Calculated density, mean nearest-neighbour distance and formation energy of crystals that contain molybdenum

Calculations with WC, run in SIESTA, supply the density, mean nearest-neighbour distance and formation energy of the 11 crystals that contain molybdenum in the table. The mean atomic mass does not come from the calculations but follows directly from the formula.

```
crystal    structure  density (g/cm³)  mean atomic mass (u)  mean nearest-neighbour distance (Å)  formation energy (eV/atom)
ReMoO6          Pmm2              5.8                  47.3                                1.861                      -1.851
ZrTiMo4N6       P3m1              8.2                  50.6                                2.165                      -1.129
WMoO5           I4mm              4.9                  51.4                                1.866                      -1.979
TiMoN           Imma              7.3                  52.6                                2.039                      -1.098
ZrMo3N4         P2/m              8.7                  54.4                                2.177                      -1.053
ZrRuMo4N6       P3m1              8.9                  55.0                                2.153                      -0.748
AlCu2Mo        F-43m              7.8                  62.5                                2.583                       0.172
W2MoS9          Cmmm              3.8                  62.7                                2.320                      -0.195
HfNb2MoN4       P2/m             10.0                  64.5                                2.213                      -1.342
CrW2MoC4          Cm             11.9                  70.5                                2.133                      -0.177
AgMo3           Cmmm             10.4                  98.9                                2.700                       0.237
```

- Crystals with a higher formation energy tend to have a higher mean atomic mass as well.
- One exception involves ZrMo3N4 and HfNb2MoN4. Although ZrMo3N4 has the higher formation energy, with -1.053 eV/atom against -1.342 eV/atom, its mean atomic mass of 54.4 u is lower than that of HfNb2MoN4, 64.5 u.
- Of all entries, AgMo3 shows the highest formation energy (0.237 eV/atom), while WMoO5 shows the lowest (-1.979 eV/atom).

The calculations say nothing about whether each of these crystals can be made, and some remain purely on paper.